Using VASP 6.6.1 with r2SCAN, I obtained maximum zone-centre phonon frequency without LO shift and mean nearest-neighbour distance for 14 crystals that contain germanium. These are listed in the table. The mean atomic mass is given by the formula and was not part of the calculations.

```
crystal               max. phonon at Γ, no LO shift (cm⁻¹)  mean nearest-neighbour distance (Å)  mean atomic mass (u)
GeCO4 (F-43m)                                         1268                                1.428                  24.8
Si4GeC3 (P-43m)                                        665                                1.995                  27.6
GeC (P6_3mc)                                           783                                1.977                  42.3
Si2Ge (Imma)                                           504                                2.370                  42.9
NbGe2B (P3m1)                                          538                                2.270                  62.2
SiGe7 (P-4m2)                                          400                                2.436                  67.1
Ge3Sn (Cmcm)                                           268                                2.499                  84.1
Ge3Sn (P3m1)                                           272                                2.524                  84.1
YPdGe (half-Heusler)                                   179                                2.769                  89.3
GeSnTeSe (Pmm2)                                        179                                2.822                  99.5
In2Ge (antifluorite)                                   117                                2.957                 100.8
HfGe (zinc blende)                                     210                                2.623                 125.6
TaGe (P6_3/mmc)                                        296                                2.544                 126.8
GeSn2Pb (P-4m2)                                        199                                2.751                 129.3
```

The largest value of maximum zone-centre phonon frequency without LO shift in this set, 1268 cm⁻¹, is that of GeCO4. The smallest, 117 cm⁻¹, is that of In2Ge. Sorting by maximum zone-centre phonon frequency without LO shift shows a tendency: the crystals with a higher maximum zone-centre phonon frequency without LO shift mostly have a smaller mean nearest-neighbour distance. An exception is TaGe: its maximum zone-centre phonon frequency without LO shift (296 cm⁻¹) is higher than that of Ge3Sn (Cmcm) (268 cm⁻¹), yet its mean nearest-neighbour distance (2.544 Å) is larger than that of Ge3Sn (Cmcm) (2.499 Å). For the 3 crystals that contain carbon, the maximum zone-centre phonon frequency without LO shift averages 905 cm⁻¹. For all other crystals in the table it averages 287 cm⁻¹.